This table holds calculated values of the volume per atom and density of states near the Fermi level for 7 crystals that contain silver. The calculations were done in Quantum ESPRESSO 7.5 at the rVV10 level.

| crystal | volume per atom (Å³) | DOS within 0.2 eV of the Fermi level (states/eV per atom) |
|---|---|---|
| Ag2PdSn (Heusler) | 18.7 | 0.36 |
| ZrAg (CsCl type) | 20.7 | 1.58 |
| ZrAg (R-3m) | 20.6 | 1.15 |
| CuAg2Sn (Heusler) | 18.3 | 0.23 |
| LiAg2Sn (Heusler) | 18.8 | 0.24 |
| ZrAg (P4/nmm) | 20.5 | 0.58 |
| ZnAg (CsCl type) | 16.5 | 0.26 |

ZrAg (CsCl type) has the largest volume per atom of the table, 20.7 Å³. At the other end is ZnAg, with 16.5 Å³. There is a general tendency for the volume per atom to be larger in crystals whose density of states near the Fermi level is higher. Not every pair follows this. Although Ag2PdSn has a higher density of states near the Fermi level than LiAg2Sn (0.36 states/eV per atom against 0.24 states/eV per atom), its volume per atom is smaller (18.7 Å³ against 18.8 Å³).